Here we collect 11 palladium-doped crystals together with their maximum atomic spin moment, distance to the site's neighbours, substitution energy and change in volume per atom. Every value was calculated with r2SCAN+rVV10, using the unnamed plane-wave code.

```
crystal  crystal structure                      defect  max. spin moment of an atom (μB)  mean distance to neighbours (Å)  substitution energy (eV)  change in volume (%)
Ta2O5                 Cmmm  Pd-doped, cell of 28 atoms                             0.278                             1.96                    11.765                -0.668
LaAlO3                R-3c  Pd-doped, cell of 40 atoms                             0.648                             2.04                     8.874                 2.750
ZnO            zinc blende  Pd-doped, cell of 32 atoms                             1.136                             2.15                     4.571                 1.479
LiNbO3                 R3c  Pd-doped, cell of 70 atoms                             0.764                             2.30                     5.433                 1.344
CaF2              fluorite  Pd-doped, cell of 24 atoms                             1.547                             2.34                     9.200                -0.246
HgS            zinc blende  Pd-doped, cell of 32 atoms                             0.809                             2.38                     1.104                -1.462
CdS            zinc blende  Pd-doped, cell of 32 atoms                             0.905                             2.41                     2.662                -1.117
Sb2S3                 Pnma  Pd-doped, cell of 40 atoms                             0.341                             2.42                     0.992                -0.710
FeNi3           Cu3Au type  Pd-doped, cell of 32 atoms                             3.211                             2.53                     0.832                 1.077
Fe                     bcc  Pd-doped, cell of 32 atoms                             2.874                             2.53                    -0.302                 1.108
VPt3                I4/mmm  Pd-doped, cell of 32 atoms                             1.312                             2.74                     0.121                -0.115
```

The substitution energy and the distance to the site's neighbours tend to move in opposite directions: crystals with a higher substitution energy usually have a smaller distance to the site's neighbours. One exception: Pd-doped CaF2 has a higher substitution energy than Pd-doped ZnO (9.200 eV against 4.571 eV), while its distance to the site's neighbours is larger (2.34 Å against 2.15 Å). Of all the crystals in the table, Pd-doped Ta2O5 has the highest substitution energy, 11.765 eV, and Pd-doped Fe the lowest, -0.302 eV.

Defect energies are for atoms exchanged with the pure elements, and the defects are neutral.